The table lists Poisson's ratio and electronic permittivity for 9 crystals of three elements, all computed with PBEsol in VASP.

\begin{tabular}{lrr}
\hline
crystal & Poisson's ratio & electronic relative permittivity \\
\hline
Si3SnO8 (Immm) & 0.256 & 3.73 \\
Ba3SrF8 (Pm-3m) & 0.314 & 2.39 \\
AlInO3 (C2/m) & 0.314 & 3.70 \\
ZrPtGe (half-Heusler) & 0.321 & 17.24 \\
LuScO3 (R3m) & 0.334 & 4.31 \\
NaAgBr2 (P4/mmm) & 0.348 & 4.69 \\
CsAu3O2 (P-3m1) & 0.352 & 5.12 \\
GaCuO2 (P6\_3/mmc) & 0.335 & 5.93 \\
LiPF6 (R-3) & 0.141 & 1.92 \\
\hline
\end{tabular}

A higher electronic permittivity usually goes with a higher Poisson's ratio. ZrPtGe breaks the pattern relative to NaAgBr2, with a higher electronic permittivity (17.24 vs 4.69) but a lower Poisson's ratio (0.321 vs 0.348). ZrPtGe has the highest electronic permittivity (17.24), LiPF6 the lowest (1.92).